Values of distance to the site's neighbours and maximum gap near the Fermi level were computed with r2SCAN+rVV10 in the unnamed code for 12 point defects in crystals that contain hafnium. They are listed below.

| crystal | crystal structure | defect | mean distance to neighbours (Å) | max. gap near the Fermi level (eV) |
|---|---|---|---|---|
| Hf2PtS6 | P-3m1 | P-doped, cell of 36 atoms | 2.5425 | 0.62 |
| Hf2SnSe3S3 | P3m1 | In-doped, cell of 36 atoms | 2.6203 | 0.73 |
| HfSiO4 | I4_1/amd | Zn-doped, cell of 48 atoms | 1.8168 | 5.57 |
| HfSe2 | CdI2 type | 5.56% In | 2.7481 | 0.78 |
| Hf3N4 | I-43d | Ca-doped, cell of 28 atoms | 2.4193 | 1.61 |
| ZrHf3O8 | P-4m2 | 8.33% Si | 1.6824 | 4.77 |
| HfPtSn2S8 | P3m1 | Se-doped, cell of 36 atoms | 2.6671 | 1.03 |
| HfO2 | P4_2/nmc | Te-doped, cell of 48 atoms | 2.1506 | 3.81 |
| CaHf2PbO6 | Imm2 | Sr-doped, cell of 40 atoms | 2.5501 | 3.81 |
| Zr2HfTiO8 | C222 | 25% V | 1.9668 | 1.76 |
| BaHfN2 | P4/nmm | Ta-doped, cell of 32 atoms | 2.0637 | 1.25 |
| HfSnSe2S2 | P3m1 | As-doped, cell of 24 atoms | 2.7122 | 0.67 |

With 2.7481 Å, HfSe2 with 5.56% In has the largest distance to the site's neighbours in the table, while ZrHf3O8 with 8.33% Si has the smallest, 1.6824 Å. Crystals with a larger maximum gap near the Fermi level mostly have a smaller distance to the site's neighbours. This does not hold for Sr-doped CaHf2PbO6 and Ta-doped BaHfN2: Sr-doped CaHf2PbO6 has the larger maximum gap near the Fermi level of the two, 3.81 eV compared with 1.25 eV, while its distance to the site's neighbours of 2.5501 Å is larger than the 2.0637 Å of Ta-doped BaHfN2. The mean distance to the site's neighbours is 2.0333 Å for the 5 crystals that contain oxygen and 2.5390 Å for all other crystals in the table.